Volume per atom and density of crystals that contain lanthanum: calculated values

This table holds calculated volume per atom and density for 13 crystals that contain lanthanum. The calculations used PBEsol and were run in VASP. Mean atomic masses are taken from the formulas and are not calculated results.

```
crystal              volume per atom (Å³)  density (g/cm³)  mean atomic mass (u)
LiLa2VO6 (Fm-3m)                    10.98              6.5                    43
LaAl2Si2 (P-3m1)                    21.26              3.9                    50
LaC2 (I4/mmm)                       16.49              5.5                    54
LaGaNi4 (P-6m2)                     14.42              8.5                    74
LaBiS2O (P4/nmm)                    22.28              6.4                    86
LaRhGe3 (I4mm)                      19.39              7.9                    92
LaPd3P (I-43m)                      18.06              9.0                    98
LaCuSb2 (P4/nmm)                    24.04              7.7                   111
LaAgSb2 (P4/nmm)                    25.54              8.0                   123
La4Ag3AuSb8 (P-42m)                 25.46              8.4                   128
LaTe (rock salt)                    32.61              6.8                   133
La2AgAuSb4 (Pccm)                   25.38              8.7                   134
LaHg2 (P6/mmm)                      25.26             11.8                   180
```

Where the mean atomic mass is higher, the volume per atom is mostly larger too. LaHg2 does not follow this: its mean atomic mass is higher than that of LaAgSb2 (180 u against 123 u), yet its volume per atom is smaller (25.26 Å³ against 25.54 Å³).

Crystals that contain antimony (4 of them) average 25.11 Å³ in volume per atom, while the others average 20.08 Å³. At the top of the volume per atom range is LaTe with 32.61 Å³, and at the bottom is LiLa2VO6 with 10.98 Å³.